### Table of band gaps for crystals of space group P2_1/c

The table below contains 10 crystals of space group P2_1/c, together with their band gaps as calculated in VASP with LDA. Prior to the calculations, each crystal structure had been relaxed with r2SCAN+D3(BJ). The column of mean atomic mass requires no calculation, as it is determined by the formula.

| crystal | mean atomic mass (u) | band gap (eV) |
|---|---|---|
| H3C8NOF2 | 11.1 | 0.925 |
| SnH20Se2C8Cl4 | 15.3 | 2.545 |
| As2S3 | 49.2 | 1.697 |
| P2S3 | 31.6 | 2.075 |
| H2C3S2 | 14.6 | 1.163 |
| C5Cl4 | 22.4 | 2.091 |
| H4C5 | 7.1 | 2.945 |
| C5F4 | 15.1 | 2.949 |
| C5Br4 | 42.2 | 1.802 |
| GeBr4 | 78.4 | 2.728 |

The band gap ranges from 0.925 eV for H3C8NOF2 to 2.949 eV for C5F4. Within this table, the band gap and the mean atomic mass appear to be unrelated. Among the crystals listed, 3 contain sulfur. Their mean band gap is 1.645 eV, compared with 2.284 eV for the rest. The series C5F4 2.949 eV, C5Cl4 2.091 eV, C5Br4 1.802 eV exchanges one element for the next heavier member of its group. At each step, the band gap becomes smaller.